# Crystals of space group Imm2: calculated refractive index at 193 nm and density

The entries of the following table give the refractive index at 193 nm and density of 8 crystals of space group Imm2, as computed with r2SCAN in VASP 6.6.1.

| crystal | refractive index at 193 nm | density (g/cm³) |
|---|---|---|
| Be8S7O | 3.6 | 2.323 |
| AlGaTeS2 | 2.1 | 3.709 |
| Cu2GeS3 | 2.1 | 4.477 |
| In4Cu4SeS7 | 2.0 | 4.884 |
| In4Cu4Se5S3 | 1.8 | 5.372 |
| In4Cu4Se7S | 1.9 | 5.582 |
| Ag3Sn | 0.9 | 9.672 |
| Au3Sn | 1.3 | 15.081 |

In these crystals, a higher density generally goes along with a lower refractive index at 193 nm. A counterexample is provided by In4Cu4Se7S, whose density of 5.582 g/cm³ is higher than the 5.372 g/cm³ of In4Cu4Se5S3, while its refractive index at 193 nm of 1.9 is higher than that of In4Cu4Se5S3, which is 1.8. The two ends of the range in refractive index at 193 nm are marked by Be8S7O, with 3.6, and by Ag3Sn, with 0.9.